Films with (010) faces compared by density of states near the Fermi level and work function

What follows is a table of density of states near the Fermi level and work function for 12 films with (010) faces, all of it calculated with PBE in VASP 6.6.1. Before these calculations, I had relaxed the crystal structures with PBEsol.

```
crystal	crystal structure	film	DOS within 0.2 eV of the Fermi level (states/eV per atom)	work function (eV)
CoPtSiGe(010)	Pmc2_1	6.0 Å	0.543	4.6
ZrNi(010)	Cmcm	9.9 Å	0.897	3.6
TaNb(010)	Cmmm	11.6 Å	1.374	4.6
LiNb2O5(010)	Pmmn	12.1 Å	0.222	3.4
NiPtSiGe(010)	Pmc2_1	17.6 Å	0.437	4.7
ZrSi(010)	Cmcm	19.8 Å	0.598	3.2
Ta2AsP(010)	Imm2	5.1 Å	0.930	4.5
NiPtSi2(010)	Pmc2_1	11.6 Å	0.490	4.7
Al3Ni(010)	C2/m	6.9 Å	0.480	4.2
CuSe2(010)	Pnnm	15.3 Å	0.523	5.0
NiPtGe2(010)	Pmc2_1	11.9 Å	0.508	4.7
W2Si3Ge(010)	Cmmm	4.0 Å	1.048	4.5
```

Of all the crystals in the table, TaNb(010) has the highest density of states near the Fermi level, 1.374 states/eV per atom. The lowest density of states near the Fermi level, 0.222 states/eV per atom, belongs to LiNb2O5(010). In this table I find no clear connection between the density of states near the Fermi level and the work function.